Calculations with PET-OMat-S, run in UPET 0.3.1, gave the density and volume per atom of 8 crystals of space group Ibam, which are listed in the table. The mean atomic mass in the table was not a result of the calculations but followed from the formula of each crystal.

| crystal | density (g/cm³) | mean atomic mass (u) | volume per atom (Å³) |
|---|---|---|---|
| Rb2MnTe2 | 3.897 | 96.2 | 41.00 |
| K2MnTe2 | 3.436 | 77.7 | 37.53 |
| Lu2Co3Si5 | 7.703 | 66.7 | 14.38 |
| Lu2Ni3Si5 | 7.574 | 66.6 | 14.61 |
| Rb2MnS2 | 3.163 | 58.0 | 30.45 |
| KAuS5 | 3.357 | 56.6 | 28.00 |
| K2NaGaAs2 | 3.123 | 53.5 | 28.42 |
| Na3CuO2 | 3.238 | 27.4 | 14.06 |

On the whole, the mean atomic mass was higher where the density was higher, although the tendency was not strict. Lu2Co3Si5 did not follow this tendency. Its density was higher than that of Rb2MnTe2 (7.703 g/cm³ against 3.897 g/cm³), yet its mean atomic mass was lower, at 66.7 u against 96.2 u. Since density is mean atomic mass over volume per atom, the larger volume per atom of Rb2MnTe2 (41.00 Å³, compared with 14.38 Å³ for Lu2Co3Si5) made it the less dense of the two despite its heavier atoms. The 3 crystals that contain potassium had a mean density of 3.305 g/cm³, against 5.115 g/cm³ for the remaining crystals.